The following entries cover 10 point defects in crystals that contain oxygen. Their change in volume per atom, gap between filled and empty levels and distance to the site's neighbours are calculated values, obtained with PBEsol in the unnamed plane-wave code.

```
crystal  crystal structure                                          defect  change in volume (%)  gap between filled and empty levels (eV)  mean distance to neighbours (Å)
WO3                 P6/mmm                                        11.1% Ag                   0.0                                     0.000                             1.96
ZrO2                P2_1/c                      Pb-doped, cell of 24 atoms                   1.8                                     2.301                             2.22
Nb2O5                 C2/c                                         12.5% V                  -1.7                                     2.244                             1.92
SiO2                rutile  3.12% N, +1% biaxial strain in the (001) plane                   0.3                                     0.721                             1.81
CaSnO3                 R-3                       P-doped, cell of 40 atoms                   3.0                                     0.588                             2.56
V2O5                  C2/c                                            5% N                   0.7                                     0.225                             1.83
PbO2                rutile                                         6.25% C                   2.2                                     0.000                             2.27
Li7TaO6                 R3                      Na-doped, cell of 28 atoms                   3.6                                     4.380                             2.19
Ta2O5                 Pmmn                                           5% Ge                   2.8                                     0.519                             2.41
YAlO3                  R32                                         2.38% N                   0.3                                     0.612                             2.09
```

On the whole, the distance to the site's neighbours is larger where the change in volume per atom is larger. Compared with Nb2O5 with 12.5% V, SiO2 with 3.12% N has the larger change in volume per atom (0.3 % against -1.7 %) and yet the smaller distance to the site's neighbours (1.81 Å against 1.92 Å). Of the crystals listed, P-doped CaSnO3 has the largest distance to the site's neighbours, at 2.56 Å, and SiO2 with 3.12% N the smallest, at 1.81 Å.